# Calculated mean nearest-neighbour distance, Debye temperature and bulk modulus for crystals that contain germanium

The table lists the mean nearest-neighbour distance, Debye temperature and bulk modulus of 14 crystals that contain germanium, calculated with LDA in the unnamed code.

| crystal | structure | mean nearest-neighbour distance (Å) | elastic Debye temperature (K) | bulk modulus (GPa) |
|---|---|---|---|---|
| ZrGe3O8 | Cmmm | 1.9004 | 688.1 | 238.22 |
| MnCoRhGe | F-43m | 2.5079 | 411.4 | 236.90 |
| ScNbSiGeO8 | I-4m2 | 1.7358 | 687.6 | 230.16 |
| WSiGe | Cmme | 2.5946 | 540.9 | 218.54 |
| Mn3Ge2Pb | P6/mmm | 2.4723 | 410.4 | 149.62 |
| Si7Ge3SnC5 | Cm | 2.0081 | 583.6 | 132.27 |
| LaCo2Ge | R-3m | 2.4469 | 296.6 | 113.31 |
| SiGe3N4O2 | P1 | 1.7212 | 561.2 | 90.30 |
| Si7Ge3 | Cm | 2.3482 | 510.9 | 89.60 |
| YNbSiGeS8 | I-4m2 | 2.2393 | 383.0 | 88.71 |
| Si7Ge8Sn | F-43m | 2.3926 | 420.1 | 79.82 |
| Ge2SeS3 | R-3m | 2.4220 | 309.0 | 57.23 |
| Ge3SnSe2S6 | R-3m | 2.4379 | 308.3 | 51.87 |
| GeSn3 | P2/m | 2.6471 | 220.8 | 49.09 |

For most crystals, the higher the bulk modulus, the higher the Debye temperature. MnCoRhGe and Si7Ge3SnC5 go against this. MnCoRhGe has the higher bulk modulus (236.90 GPa against 132.27 GPa), yet its Debye temperature, 411.4 K, is lower than that of Si7Ge3SnC5, 583.6 K.